Calculated with LDA in VASP, the density, linear thermal expansion coefficient at 300 K and Poisson's ratio of 7 crystals that contain cadmium are collected in the table below.

| crystal | structure | density (g/cm³) | linear thermal expansion at 300 K (×10⁻⁶/K) | Poisson's ratio |
|---|---|---|---|---|
| HgCdSe2 | P-4m2 | 7.043 | 1.96 | 0.3788 |
| Cd3HgSe4 | P-43m | 6.434 | 2.46 | 0.3761 |
| CdSe | zinc blende | 5.813 | 3.10 | 0.3706 |
| CdF2 | fluorite | 6.653 | 14.87 | 0.3700 |
| Cd2TeSe | P-4m2 | 5.941 | 3.80 | 0.3647 |
| CdZnS2 | P-4m2 | 4.735 | 4.70 | 0.3494 |
| ZnCdTe2 | P-4m2 | 5.994 | 6.27 | 0.3305 |

Of all entries, CdF2 shows the largest linear thermal expansion coefficient at 300 K and HgCdSe2 the smallest, with 14.87 ×10⁻⁶/K and 1.96 ×10⁻⁶/K respectively. Crystals with a larger linear thermal expansion coefficient at 300 K mostly have a lower Poisson's ratio. With a linear thermal expansion coefficient at 300 K of 14.87 ×10⁻⁶/K, CdF2 exceeds CdZnS2 (4.70 ×10⁻⁶/K) in this respect, yet the Poisson's ratio of CdF2, 0.3700, is higher than that of CdZnS2, 0.3494. The 4 crystals that contain selenium have a mean linear thermal expansion coefficient at 300 K of 2.83 ×10⁻⁶/K, the others one of 8.61 ×10⁻⁶/K. Densities here may be slightly too high, since LDA usually gives volumes slightly smaller than measured.